This table collects 9 films with (001) faces together with their surface energy and mean nearest-neighbour distance. The values come from calculations with PET-MAD-S 1.6, run in UPET.

\begin{tabular}{lrrrr}
\hline
crystal & crystal structure & film & surface energy (J/m²) & mean nearest-neighbour distance (Å) \\
\hline
WSiGe(001) & C2/m & 12.2 Å & 1.35 & 2.5953 \\
AuSn4(001) & Ccce & 6.5 Å & 0.41 & 2.7098 \\
LiAg(001) & I4\_1/amd & 4.5 Å & 0.74 & 2.7730 \\
Au2Pd(001) & I4/mmm & 17.8 Å & 1.08 & 2.8107 \\
VC(001) & rock salt & 14.6 Å & 1.26 & 2.0222 \\
In(001) & I4/mmm & 11.4 Å & 0.43 & 3.3173 \\
Au(001) & bcc & 8.3 Å & 1.23 & 2.8026 \\
SnF2(001) & P4\_12\_12 & 6.1 Å & 0.48 & 2.1468 \\
Ta(001) & bcc & 16.4 Å & 2.80 & 2.8125 \\
\hline
\end{tabular}

The highest surface energy belongs to Ta(001) (2.80 J/m²), and the lowest to AuSn4(001) (0.41 J/m²). The surface energy does not follow the mean nearest-neighbour distance in any clear way for these crystals. Au(001) and Ta(001) have nearly the same mean nearest-neighbour distance (2.8026 Å and 2.8125 Å), but clearly different values of the surface energy: 1.23 J/m² and 2.80 J/m².